Calculations with HSE06 in VASP were carried out for 14 crystals that contain aluminium. The table gives the resulting band gaps. The geometries were not relaxed in these calculations but taken from an earlier relaxation with PBE+D3(BJ). The column for mean atomic mass requires no calculation of the kind described above. It is determined by the formula.

| crystal | structure | mean atomic mass (u) | band gap (eV) |
|---|---|---|---|
| AlB3As4 | P-6m2 | 45 | 0.0 |
| Al3B5As8 | Pm | 46 | 0.0 |
| AlBAs2 | P-3m1 | 47 | 0.0 |
| AlB2As3 | P-3m1 | 46 | 0.0 |
| AlB5As6 | P-6m2 | 44 | 0.8 |
| ZnAl2P2I2 | Fmm2 | 62 | 1.4 |
| Al4SeS3 | P-6m2 | 35 | 2.0 |
| YAl2N3 | P-3m1 | 31 | 2.6 |
| AlGa3B2N6 | P-6m2 | 28 | 2.8 |
| AlCuBr2Cl2 | Cm | 54 | 3.2 |
| AlBN2 | P-3m1 | 16 | 3.5 |
| AlB3N4 | P-6m2 | 14 | 3.8 |
| AlB3N4 | Pmm2 | 14 | 4.0 |
| AlB7N8 | P-6m2 | 13 | 4.6 |

The mean band gap is 0.2 eV among the 5 crystals that contain arsenic and 3.1 eV among those that do not. There is a general tendency for the mean atomic mass to be lower in crystals whose band gap is larger. AlCuBr2Cl2 and AlB5As6 run against this tendency. AlCuBr2Cl2 has the larger band gap of the two (3.2 eV against 0.8 eV), yet its mean atomic mass is higher (54 u against 44 u). The same departure is seen for ZnAl2P2I2 relative to AlB3As4. Although ZnAl2P2I2 has the larger band gap (1.4 eV against 0.0 eV for AlB3As4), its mean atomic mass, 62 u, is higher than that of AlB3As4, which is 45 u.